Here are mean nearest-neighbour distance and band gap for 17 crystals of space group P-1. The calculations used rev-vdW-DF2 and were carried out in VASP. The column of mean atomic mass comes from the chemical formula alone.

\begin{tabular}{lrrr}
\hline
crystal & mean nearest-neighbour distance (Å) & band gap (eV) & mean atomic mass (u) \\
\hline
As2PH5O10 & 1.318 & 3.5 & 19.2 \\
Cd3Br4Cl2 & 2.724 & 2.6 & 80.9 \\
SnPb5O8 & 2.153 & 2.3 & 91.6 \\
GePb5O8 & 2.065 & 2.1 & 88.3 \\
NiSb2F12 & 1.929 & 1.4 & 35.3 \\
NbS2Br2 & 2.401 & 1.4 & 63.4 \\
CuSnH12N2O6 & 1.106 & 0.7 & 14.5 \\
Bi6Te3Se4S2 & 2.895 & 0.7 & 134.4 \\
CuGeH12N2O6 & 1.096 & 0.6 & 12.4 \\
CuPbH12N2O6 & 1.111 & 0.6 & 18.5 \\
CuSiH12N2O6 & 1.089 & 0.6 & 10.4 \\
ReTe2Cl12 & 2.363 & 0.6 & 57.8 \\
CrBr2 & 2.520 & 0.4 & 70.6 \\
NbS3 & 2.261 & 0.2 & 47.3 \\
Sb2Te2Se & 2.960 & 0.0 & 115.5 \\
AuO2F6 & 1.766 & 0.0 & 38.1 \\
W2NCl8 & 2.191 & 0.0 & 60.5 \\
\hline
\end{tabular}

The mean nearest-neighbour distance ranges from 1.089 Å for CuSiH12N2O6 to 2.960 Å for Sb2Te2Se. The mean nearest-neighbour distances mostly follow the mean atomic masses. A crystal with a higher mean atomic mass usually has a larger mean nearest-neighbour distance. SnPb5O8 and NbS2Br2 run against this tendency. The mean atomic mass of SnPb5O8 is higher, at 91.6 u against 63.4 u. Yet its mean nearest-neighbour distance is smaller, at 2.153 Å against 2.401 Å. In CuSiH12N2O6 1.089 Å, CuGeH12N2O6 1.096 Å, CuSnH12N2O6 1.106 Å, CuPbH12N2O6 1.111 Å, one element goes down its group of the periodic table. The mean nearest-neighbour distance increases steadily along the series.